## Films with (10-11) faces: calculated minimum direct gap, electron affinity and ionisation energy

This entry collects minimum direct gap, electron affinity and ionisation energy for 9 films with (10-11) faces. The values come from HSE06 calculations carried out in VASP. The crystal structures were relaxed beforehand with PBEsol.

| crystal | crystal structure | film | minimum direct gap (eV) | electron affinity (eV) | ionisation energy (eV) |
|---|---|---|---|---|---|
| Na3Sb(10-11) | P6_3/mmc | 8.3 Å | 0.82 | 2.27 | 3.1 |
| Ag6TeO6(10-11) | R-3 | 10.0 Å | 1.27 | 5.12 | 6.3 |
| Ge(10-11) | P6_3/mmc | 10.9 Å, H-capped | 1.56 | 3.36 | 4.8 |
| Mg3P2(10-11) | P-3m1 | 12.5 Å | 2.15 | 3.89 | 6.0 |
| Si6SO11(10-11) | – | 14 Å, S at the surface | 2.39 | 4.86 | 7.2 |
| Si6SeO11(10-11) | – | 14 Å, Se at the surface | 2.52 | 4.31 | 6.8 |
| SiO2(10-11) | – | 14 Å, O at the surface | 3.93 | 4.17 | 8.1 |
| TiZnO3(10-11) | R-3 | 8.4 Å | 4.46 | 3.35 | 7.8 |
| TiO2(10-11) | P6_222 | 7.8 Å | 5.23 | 3.88 | 9.0 |

The largest minimum direct gap here belongs to TiO2(10-11) (5.23 eV), and the smallest to Na3Sb(10-11) (0.82 eV). On the whole, the minimum direct gap tends to be larger where the ionisation energy is higher. Ag6TeO6(10-11) and Ge(10-11) run against this trend. The ionisation energy of Ag6TeO6(10-11) is higher (6.3 eV versus 4.8 eV), while its minimum direct gap is smaller (1.27 eV versus 1.56 eV). Among the 6 crystals that contain oxygen, the minimum direct gap averages 3.30 eV. Among the remaining crystals it averages 1.51 eV.